### Computed defect formation energy, density of states near the Fermi level, maximum shift of a host atom and outward shift of the neighbours of selected point defects in crystals that contain titanium

Listed are 11 point defects in crystals that contain titanium together with their defect formation energy, density of states near the Fermi level, maximum shift of a host atom and outward shift of the neighbours. The values were calculated in the unnamed plane-wave code with PBEsol.

| crystal | crystal structure | defect | defect formation energy (eV) | DOS within 0.4 eV of the Fermi level (states/eV per atom) | max. shift of a host atom (Å) | mean outward shift of neighbours (Å) |
|---|---|---|---|---|---|---|
| Ti4HgPbC2 | P-6m2 | Ti vacancy (site 2 of 2), cell of 31 atoms | 4.73 | 0.530 | 0.098 | 0.09 |
| TiB | Pnma | B vacancy, cell of 31 atoms | 3.52 | 0.595 | 0.176 | 0.17 |
| Ti3Mn8Al | P3m1 | Mn vacancy (site 1 of 4), cell of 35 atoms | 3.03 | 1.128 | 0.073 | -0.07 |
| ZrHf3Ti4Si8 | Pm | Si vacancy (site 6 of 8), cell of 31 atoms | 2.81 | 0.473 | 0.086 | -0.04 |
| Ti8Si5Ge3 | P2/m | Ge vacancy (site 1 of 2), cell of 31 atoms | 2.18 | 0.646 | 0.146 | -0.04 |
| Ti5NbN6 | C2/m | Nb-on-Ti antisite (site 1 of 3), cell of 36 atoms | 1.48 | 0.418 | 0.059 | 0.04 |
| TiFe4Si3 | P4/mmm | Si-on-Ti antisite, cell of 32 atoms | 0.82 | 0.426 | 0.051 | -0.05 |
| TiC | R-3m | C vacancy, +3% biaxial strain in the (111) plane, cell of 31 atoms | 0.79 | 0.246 | 0.095 | 0.09 |
| ZrHf3Ti2N6 | C2/m | Ti-on-Hf antisite (site 1 of 2), cell of 24 atoms | 0.06 | 0.379 | 0.043 | -0.03 |
| HfTiSi4 | P2_1/m | Hf-on-Ti antisite, cell of 24 atoms | 0.04 | 0.256 | 0.063 | 0.04 |
| TiO | C2/m | Ti vacancy (site 2 of 3), cell of 29 atoms | -3.18 | 0.474 | 0.108 | 0.06 |

For most pairs of crystals in the table, the one with the higher defect formation energy also has the higher density of states near the Fermi level. The tendency does not hold for the Nb-on-Ti antisite in Ti5NbN6 and the Ti vacancy in TiO. With a defect formation energy of 1.48 eV, the Nb-on-Ti antisite in Ti5NbN6 exceeds the Ti vacancy in TiO (-3.18 eV) in this respect, but its density of states near the Fermi level of 0.418 states/eV per atom is lower than that of the Ti vacancy in TiO, which is 0.474 states/eV per atom. The defect formation energy ranges from -3.18 eV for the Ti vacancy in TiO to 4.73 eV for the Ti vacancy in Ti4HgPbC2.